# Calculated longitudinal speed of sound, elastic constant C11, maximum zone-centre phonon frequency without LO shift and minimum optical phonon frequency for crystals that contain tellurium

For each of 10 crystals that contain tellurium, the table gives the longitudinal speed of sound, elastic constant C11, maximum zone-centre phonon frequency without LO shift and minimum optical phonon frequency as calculated with PET-OMAD-S in UPET 0.3.1.

| crystal | structure | longitudinal speed of sound (km/s) | C11 (GPa) | max. phonon at Γ, no LO shift (cm⁻¹) | min. optical phonon at Γ (cm⁻¹) |
|---|---|---|---|---|---|
| Ba3Zr2Te3S4 | I4mm | 3.478 | 81.28 | 418.29 | 22.29 |
| NaLiHgTe2 | P-4m2 | 2.889 | 47.22 | 273.53 | 34.64 |
| MgCd2Te3 | I-4m2 | 3.242 | 58.36 | 256.61 | 33.61 |
| AlAuTe2 | R-3m | 3.658 | 115.78 | 222.54 | 51.10 |
| Sc2SnTe4 | I-4m2 | 3.819 | 119.77 | 218.71 | 26.15 |
| Zn6HgTe7 | R3m | 3.487 | 77.92 | 197.86 | 17.46 |
| Zn4HgTe5 | R3m | 3.397 | 75.55 | 196.27 | 19.83 |
| Cd2Hg2Te3Se | R3m | 2.924 | 62.50 | 178.03 | 16.29 |
| Zn2TeSe | R-3m | 3.807 | 95.75 | 150.23 | 18.22 |
| ZnPb2Te3 | P-3m1 | 2.752 | 55.13 | 125.97 | 15.89 |

At the top of the maximum zone-centre phonon frequency without LO shift range is Ba3Zr2Te3S4 with 418.29 cm⁻¹, and at the bottom is ZnPb2Te3 with 125.97 cm⁻¹. The minimum optical phonon frequency and the maximum zone-centre phonon frequency without LO shift tend to move together in this set: crystals with a higher minimum optical phonon frequency usually have a higher maximum zone-centre phonon frequency without LO shift. AlAuTe2 does not follow this: its minimum optical phonon frequency is higher than that of Ba3Zr2Te3S4 (51.10 cm⁻¹ against 22.29 cm⁻¹), yet its maximum zone-centre phonon frequency without LO shift is lower (222.54 cm⁻¹ against 418.29 cm⁻¹).